## Point defects in crystals that contain copper: substitution energy and density of states near the Fermi level

For 14 point defects in crystals that contain copper, the substitution energy and density of states near the Fermi level given below were obtained from PBEsol calculations carried out in SIESTA.

| crystal | crystal structure | defect | substitution energy (eV) | DOS within 0.4 eV of the Fermi level (states/eV per atom) |
|---|---|---|---|---|
| CoCuBC | Amm2 | Au-doped, cell of 32 atoms | 1.91 | 0.453 |
| Al4CuRu | I422 | Ag-doped, cell of 24 atoms | 1.63 | 0.441 |
| Al6CoNiCu2 | P3m1 | Cd-doped, cell of 30 atoms | 1.27 | 0.218 |
| AlCu | R-3m | Sn-doped, cell of 32 atoms | 1.04 | 0.315 |
| ZnCu7 | P2/m | Cd-doped, cell of 32 atoms | 0.73 | 0.293 |
| TiAl3Cu | P3m1 | Ag-doped, cell of 30 atoms | 0.55 | 0.572 |
| Al4CuPt | I422 | Sn-doped, cell of 24 atoms | 0.50 | 0.356 |
| Cu2Sb | P4/nmm | Pb-doped, cell of 24 atoms | 0.44 | 0.285 |
| ScCuSi | P-62m | Hf-doped, cell of 27 atoms | 0.24 | 0.250 |
| Cu4SbAs | P4mm | Ge-doped, cell of 24 atoms | 0.01 | 0.290 |
| Al9CuAg2 | P4/mmm | Zn-doped, cell of 48 atoms | −0.06 | 0.363 |
| CuSe2 | Pnnm | Cd-doped, cell of 24 atoms | −0.52 | 0.427 |
| Al2CuAu | P2_1/m | Pd-doped, cell of 32 atoms | −0.74 | 0.249 |
| FeCu2GeS4 | I-42m | Ga-doped, cell of 32 atoms | −0.95 | 0.366 |

Neither a rising nor a falling trend of the density of states near the Fermi level with the substitution energy can be identified in these data. With 1.91 eV, Au-doped CoCuBC has the highest substitution energy of all entries, whereas the substitution energy of Ga-doped FeCu2GeS4, −0.95 eV, is the lowest.

Here the defects are neutral, and the energies are for atoms exchanged with the pure elements.